Mean nearest-neighbour distance and surface energy of films with (010) faces

The table collects rigid-ion Morse results from LAMMPS for the mean nearest-neighbour distance and surface energy of 7 films with (010) faces.

```
crystal	crystal structure	film	mean nearest-neighbour distance (Å)	surface energy (J/m²)
SiGeO4(010)	Cmmm	6.1 Å	1.7436	1.679
Al2O3(010)	Pbcn	4.8 Å	1.7645	3.035
GeSnO4(010)	P2_1/c	5.0 Å	1.8008	1.994
SnSiO4(010)	Cmmm	12.9 Å	1.8219	1.937
Li2TiO3(010)	C2/c	4.3 Å	1.8893	2.243
ZrO2(010)	Pca2_1	5.1 Å	2.0495	2.708
MgZnO2(010)	Pmmn	4.2 Å	2.0922	1.044
```

We find no clear connection between the mean nearest-neighbour distance and the surface energy of these crystals.